The following 13 point defects in crystals that contain platinum are listed with their outward shift of the neighbours and density of states near the Fermi level, as calculated with rev-vdW-DF2 in the program VASP.

| crystal | crystal structure | defect | mean outward shift of neighbours (Å) | DOS within 0.4 eV of the Fermi level (states/eV per atom) |
|---|---|---|---|---|
| NiPtTe2 | R3m | Pt vacancy, +1.5% biaxial strain in the (0001) plane, cell of 27 atoms | -0.545 | 0.545 |
| NiPtS2 | R3m | Pt vacancy, cell of 27 atoms | -0.201 | 0.603 |
| PtSnSe3S | P3m1 | Pt vacancy, cell of 23 atoms | -0.105 | 0.274 |
| Pt2TeSeS2 | P3m1 | S vacancy (site 2 of 2), cell of 23 atoms | 0.033 | 0.318 |
| Pt2Te2SeS | Pm | S vacancy, cell of 23 atoms | 0.070 | 0.374 |
| PtMoTe4 | P-6m2 | Pt-on-Te antisite (next to 3 Mo), cell of 24 atoms | -0.086 | 0.549 |
| Pt2Se3S | P3m1 | S vacancy, cell of 23 atoms | 0.062 | 0.326 |
| PtSeS | P3m1 | S-on-Se antisite (site 2 of 3), cell of 36 atoms | -0.036 | 0.213 |
| PtTeSe | P3m1 | Se vacancy, cell of 26 atoms | 0.096 | 0.375 |
| PdPtTe2 | R3m | Pd-on-Pt antisite, cell of 28 atoms | 0.002 | 0.493 |
| Pt3TeSe4S | Cm | Te-on-Pt antisite (next to 2 S and 4 Se), cell of 27 atoms | 0.227 | 0.316 |
| PtPBr | P3m1 | P vacancy, cell of 26 atoms | 0.121 | 0.356 |
| HfPtSe4 | P-3m1 | Pt-on-Se antisite (next to 3 Hf), cell of 24 atoms | -0.104 | 0.070 |

Among these crystals, the outward shift of the neighbours is largest for the Te-on-Pt antisite in Pt3TeSe4S and smallest for the Pt vacancy in NiPtTe2, at 0.227 Å and -0.545 Å respectively. Knowing the outward shift of the neighbours of a crystal in this table says little about its density of states near the Fermi level.